Set: 7 point defects in crystals that contain carbon. Quantities: change in volume per atom and distance to the site's neighbours. Source: SevenNet-l3i5 calculations in SevenNet.

| crystal | crystal structure | defect | change in volume (%) | mean distance to neighbours (Å) |
|---|---|---|---|---|
| HfNb2CN2 | P-3m1 | Si-doped, cell of 24 atoms | 3.067 | 2.48 |
| TiC | rock salt | Cl-doped, cell of 54 atoms | 1.255 | 2.32 |
| Hf3Al4C6 | R-3m | 6.25% Sn | 1.179 | 2.18 |
| Zr4C3N | R-3m | F-doped, cell of 32 atoms | 0.620 | 2.46 |
| HfNbCN | R3m | B-doped, cell of 28 atoms | 0.980 | 2.31 |
| SiC | R3m | 14.3% B | 2.243 | 2.00 |
| Ti2Nb2CN3 | I4/mmm | O-doped, cell of 32 atoms | 0.821 | 2.32 |

Of all entries, Si-doped HfNb2CN2 shows the largest change in volume per atom, 3.067 %. At the other end is F-doped Zr4C3N, with 0.620 %. The distance to the site's neighbours and the change in volume per atom show no clear relation in this table.